Crystals that contain cobalt: formation energy and net spin moment per atom

Here are calculated values for 10 crystals that contain cobalt, covering formation energy and net spin moment per atom, obtained with PBE using VASP. The mean atomic mass in the table is not a calculated result but follows directly from the formula.

```
crystal,formation energy (eV/atom),mean atomic mass (u),net moment per atom (μB)
Co3Ni20P6 (Fm-3m),-0.273,53,0.26
MnCoAs6P2 (P-31c),-0.075,63,0.11
Ti4CoSn2 (I4/mcm),-0.327,70,0.00
Co3Ni4Cu (P2/m),0.052,59,0.92
CoMo9B6 (I4/m),-0.375,62,0.00
Y2Co3Cu9As7 (P-6),-0.226,69,0.00
Ti6Co16Ge7 (Fm-3m),-0.379,60,0.00
CoPO4 (P3_121),-1.616,26,0.67
Be3CoO4 (Amm2),-2.122,19,0.38
Co3W2P (P6_3/mmc),-0.280,96,0.00
```

Despite a very similar mean atomic mass, 59 u and 60 u, the net spin moment per atom of Co3Ni4Cu (0.92 μB) is clearly different from that of Ti6Co16Ge7 (0.00 μB). The mean atomic mass and the net spin moment per atom broadly run against each other here: where the first is higher, the second is usually smaller. The trend breaks for MnCoAs6P2 relative to Ti6Co16Ge7, where a higher mean atomic mass (63 u rather than 60 u) comes with a net spin moment per atom that is larger, namely 0.11 μB rather than 0.00 μB.